# Minimum direct gap and mean nearest-neighbour distance calculated for films with (11-20) faces

Using Quantum ESPRESSO, the minimum direct gap and mean nearest-neighbour distance were calculated at the PBEsol level for 14 films with (11-20) faces, and the values are summarised in the following table.

| crystal | crystal structure | film | minimum direct gap (eV) | mean nearest-neighbour distance (Å) |
|---|---|---|---|---|
| KYF4(11-20) | R-3m | 5.9 Å | 6.3 | 2.24 |
| KTlBr2(11-20) | P-3m1 | 9.0 Å | 3.2 | 3.13 |
| MgZnO2(11-20) | P3m1 | 9.8 Å | 2.1 | 1.93 |
| ScInO3(11-20) | R3c | 8.1 Å | 2.1 | 2.04 |
| MgZnTe2(11-20) | R3m | 6.6 Å | 2.0 | 2.64 |
| YAlN2(11-20) | P3m1 | 8.6 Å | 1.8 | 1.98 |
| LiScTe2(11-20) | R3m | 4.6 Å | 1.7 | 2.75 |
| ZnHgO2(11-20) | P3m1 | 5.0 Å | 1.6 | 1.91 |
| CdPbTe2(11-20) | R-3m | 4.4 Å | 1.4 | 2.83 |
| Cd3HgTe3Se(11-20) | R3m | 11.3 Å | 1.0 | 2.72 |
| GaIn2AsP2(11-20) | P3m1 | 6.2 Å | 0.7 | 2.46 |
| WO3(11-20) | P6/mmm | 12.3 Å | 0.7 | 1.82 |
| Si4C(11-20) | R3m | 3.5 Å | 0.6 | 2.04 |
| CaCuP(11-20) | P6_3/mmc | 6.0 Å | 0.5 | 2.44 |

Within this set, the mean nearest-neighbour distance does not vary with the minimum direct gap in any systematic way. Values of the mean nearest-neighbour distance range from 1.82 Å for WO3(11-20) to 3.13 Å for KTlBr2(11-20).